**Values of effective electron mass, minimum direct gap and formation energy obtained for crystals that contain scandium**

The table below lists the effective electron mass, minimum direct gap and formation energy of 13 crystals that contain scandium, as calculated with r2SCAN+rVV10 in the unnamed code. The mean atomic mass did not come from the calculations. It was obtained directly from the formula of each crystal.

```
crystal     structure  electron mass (mₑ)  minimum direct gap (eV)  mean atomic mass (u)  formation energy (eV/atom)
ScPbAsI2        P-6m2               0.995                    1.211                116.18                      -0.706
Sc2PbTe4         R-3m               1.457                    1.194                115.36                      -1.110
Sc3AlInN5         R3m               0.494                    2.038                 34.67                      -1.589
Sc2TeSe2          R3m               0.507                    1.364                 75.09                      -1.736
ScIn2Cu3O6       C2/m               0.623                    1.406                 46.77                      -1.764
YSc4GaN6         Cmmm               0.290                    0.742                 35.21                      -1.797
Sc4GaN5          Immm               0.318                    1.208                 31.96                      -1.835
Sc2Se3           Pnma               0.555                    0.436                 65.37                      -1.879
Sc6GaN7          C2/m               0.294                    1.201                 31.25                      -1.959
YSc3AlN5          R3m               0.277                    1.472                 32.08                      -1.964
Sc5AlN6         P-6m2               0.476                    1.846                 27.98                      -1.973
ScAlCu2O4       P-3m1               0.635                    2.413                 32.88                      -2.403
ScTaO4           Pnc2               1.433                    4.138                 48.32                      -3.520
```

The effective electron mass and the mean atomic mass generally rose together: a larger effective electron mass mostly went with a higher mean atomic mass. This tendency did not hold for Sc5AlN6 and YSc4GaN6. Although Sc5AlN6 had the larger effective electron mass (0.476 mₑ against 0.290 mₑ), its mean atomic mass of 27.98 u was lower than the 35.21 u of YSc4GaN6.

Another such case was found for ScAlCu2O4 and Sc2TeSe2. Of the two, ScAlCu2O4 had the larger effective electron mass, at 0.635 mₑ compared with 0.507 mₑ for Sc2TeSe2, but its mean atomic mass was lower, at 32.88 u against 75.09 u. With almost the same effective electron mass (1.457 mₑ against 1.433 mₑ), Sc2PbTe4 and ScTaO4 still differed markedly in mean atomic mass (115.36 u against 48.32 u). The 6 crystals that contain nitrogen had a mean effective electron mass of 0.358 mₑ, compared with 0.886 mₑ for the others. The largest effective electron mass in the table was that of Sc2PbTe4 (1.457 mₑ), and the smallest was that of YSc3AlN5 (0.277 mₑ).